We calculated the minimum direct gaps of 15 crystals that contain aluminium with PBE. The runs were done in GPAW. The table below collects the results. All structures had been relaxed with PBEsol before these calculations. Unlike the other columns, the mean atomic mass comes from the formula.

| crystal | structure | mean atomic mass (u) | minimum direct gap (eV) |
|---|---|---|---|
| AlInCu2Se4 | I-4 | 73.1 | 0.346 |
| GaAlP2 | R3m | 39.7 | 1.944 |
| Y6ScAlN8 | P2/m | 44.8 | 0.214 |
| SrHfAl2O6 | P4/mmm | 41.6 | 2.812 |
| Y3AlN4 | Cmmm | 43.7 | 0.416 |
| YAlO3 | R-3c | 32.8 | 5.124 |
| Al7InN8 | P4/mmm | 26.0 | 3.678 |
| AlIn3N4 | P3m1 | 53.4 | 0.274 |
| ScAl2GaN4 | P-42m | 28.1 | 3.432 |
| Al2O3 | Pbcn | 20.4 | 5.501 |
| AlGa2In3As6 | C222 | 80.0 | 0.211 |
| Al12BiSb2As3P6 | P1 | 49.5 | 0.714 |
| Al4GaInN6 | P3m1 | 31.4 | 1.463 |
| AlIn3As3P | Pm | 78.4 | 0.393 |
| LuAl2GaO6 | Cm | 39.5 | 3.348 |

Crystals with a higher mean atomic mass tend to have a smaller minimum direct gap. The trend is not strict. The trend does not hold for AlIn3As3P and Y6ScAlN8. AlIn3As3P has a mean atomic mass of 78.4 u, which is higher than the 44.8 u of Y6ScAlN8. Its minimum direct gap of 0.393 eV is still larger than the 0.214 eV of Y6ScAlN8.